We run VASP with PBEsol on 15 films that contain sulfur and report their calculated mean nearest-neighbour distance and density of states near the Fermi level in the table.

| crystal | crystal structure | film | mean nearest-neighbour distance (Å) | DOS within 0.2 eV of the Fermi level (states/eV per atom) |
|---|---|---|---|---|
| Al2CS(11-20) | R3m | 5.1 Å | 1.9033 | 0.2 |
| W2SO3(100) | – | 10 Å, S at the surface | 1.9992 | 0.4 |
| NiS2(110) | Pa-3 | 7.8 Å | 2.1239 | 0.7 |
| NaMoSO(11-20) | R3m | 6.1 Å | 2.1499 | 0.2 |
| ZnNiS4(010) | P2_1/c | 8.6 Å | 2.1666 | 0.5 |
| CoS2(001) | Pa-3 | 10.8 Å | 2.1726 | 0.5 |
| PdSeS(001) | P2_1/c | 11.6 Å | 2.2688 | 0.3 |
| Pt2TeS(010) | P2_1/m | 5.7 Å | 2.3729 | 0.7 |
| V2Te2S(11-20) | P-6m2 | 7.5 Å | 2.4101 | 0.5 |
| Pt3TeSe4S(010) | Cm | 7.6 Å | 2.4196 | 0.5 |
| TaSnS2(11-20) | P6_3/mmc | 6.6 Å | 2.4834 | 0.3 |
| ScS(110) | rock salt | 9.1 Å | 2.5125 | 0.7 |
| WSnTe2S2(110) | Imm2 | 16.1 Å | 2.5230 | 0.3 |
| LuS(110) | rock salt | 7.5 Å | 2.6102 | 0.4 |
| Cd3Se2S(11-20) | P-3m1 | 5.9 Å | 2.7135 | 0.3 |

At 2.7135 Å, the mean nearest-neighbour distance of Cd3Se2S(11-20) exceeds that of every other crystal here, and at 1.9033 Å, the mean nearest-neighbour distance of Al2CS(11-20) falls below all the rest. The mean nearest-neighbour distance does not follow the density of states near the Fermi level in any clear way here.